The table that follows gathers 9 crystals that contain beryllium together with their Young's modulus, elastic constant C33 and density. The values are not measured but calculated, with PBE as implemented in VASP 6.6.1.

| crystal | Young's modulus (GPa) | C33 (GPa) | density (g/cm³) |
|---|---|---|---|
| MgBe3O4 (I-42m) | 252 | 232.7 | 2.942 |
| ZnBeS2 (P3m1) | 109 | 179.3 | 3.325 |
| BeHgS2 (R3m) | 71 | 158.3 | 5.659 |
| Be2Hg2SeS3 (P3m1) | 65 | 149.5 | 5.867 |
| BeGeAs2 (I-42d) | 124 | 122.7 | 4.728 |
| Be2Cd2Te3Se (R3m) | 57 | 99.5 | 5.301 |
| LiBeAs (P4/nmm) | 85 | 94.9 | 3.466 |
| Be2HgTe2Se (I-4m2) | 69 | 82.5 | 6.143 |
| Zn2BeHg2Te5 (R3m) | 47 | 81.7 | 6.322 |

Looking down the table, I see that the crystals with a higher density mostly show a lower Young's modulus. I note an exception in Be2HgTe2Se and Be2Cd2Te3Se. Although Be2HgTe2Se has a higher density (6.143 g/cm³) than Be2Cd2Te3Se (5.301 g/cm³), its Young's modulus of 69 GPa is higher than the 57 GPa found for Be2Cd2Te3Se.

The highest density in the table belongs to Zn2BeHg2Te5 and the lowest to MgBe3O4. The mean density is 5.998 g/cm³ for the 4 crystals that contain mercury and 3.952 g/cm³ for all the others.